### Density of states near the Fermi level and formation energy of crystals of two elements

Here we look at 13 crystals of two elements. Their density of states near the Fermi level and formation energy were calculated with MS2, using GPAW, and are given in the table.

| crystal | DOS within 0.2 eV of the Fermi level (states/eV per atom) | formation energy (eV/atom) |
|---|---|---|
| TaRh (P4/mmm) | 0.751 | -0.477 |
| VS (WC type) | 0.760 | -0.885 |
| TaW (Cmmm) | 0.714 | -0.059 |
| Al2Au (antifluorite) | 0.297 | -0.444 |
| LiAg (CsCl type) | 0.295 | -0.151 |
| CuPt (R-3m) | 0.429 | -0.152 |
| AgPt (WC type) | 0.395 | -0.022 |
| MoP (WC type) | 0.382 | -0.589 |
| HgSe (rock salt) | 0.491 | -0.102 |
| Ga4C (Pm-3m) | 0.439 | 0.681 |
| Cu2C (antifluorite) | 0.491 | 1.005 |
| Si5Pb (P3m1) | 0.085 | 0.275 |
| LiAl2 (fluorite) | 0.355 | 0.206 |

The density of states near the Fermi level ranges from 0.085 states/eV per atom for Si5Pb up to 0.760 states/eV per atom for VS. Knowing the formation energy of a crystal in this table does not tell us much about its density of states near the Fermi level.